## Table of minimum direct gap and volume per atom across crystals that contain potassium

For 8 crystals that contain potassium we calculated the minimum direct gap and volume per atom with r2SCAN, using GPAW. The results are collected in the table below.

| crystal | structure | minimum direct gap (eV) | volume per atom (Å³) |
|---|---|---|---|
| K2SnF6 | P-3m1 | 6.519 | 15.116 |
| K6ZnS4 | P6_3mc | 2.405 | 28.505 |
| KSnF3 | cubic perovskite | 1.835 | 20.247 |
| K2AgSbCl6 | Fm-3m | 2.660 | 29.560 |
| K2NaAsCl6 | Fm-3m | 3.567 | 27.229 |
| K3P | Fm-3m | 1.561 | 30.609 |
| RbKCa2F6 | Fm-3m | 7.237 | 17.529 |
| K2CuSbBr6 | Fm-3m | 1.632 | 31.729 |

The table shows an inverse tendency between volume per atom and minimum direct gap. A larger volume per atom mostly comes with a smaller minimum direct gap. When K2AgSbCl6 and KSnF3 are compared, the tendency is reversed: K2AgSbCl6 has the larger volume per atom, 29.560 Å³ against 20.247 Å³, yet its minimum direct gap is larger, 2.660 eV against 1.835 eV. Group the rows into the 3 crystals that contain fluorine and the rest. The first group has a mean minimum direct gap of 5.197 eV, the second a mean of 2.365 eV. Of the crystals listed, RbKCa2F6 has the largest minimum direct gap (7.237 eV) and K3P has the smallest minimum direct gap (1.561 eV).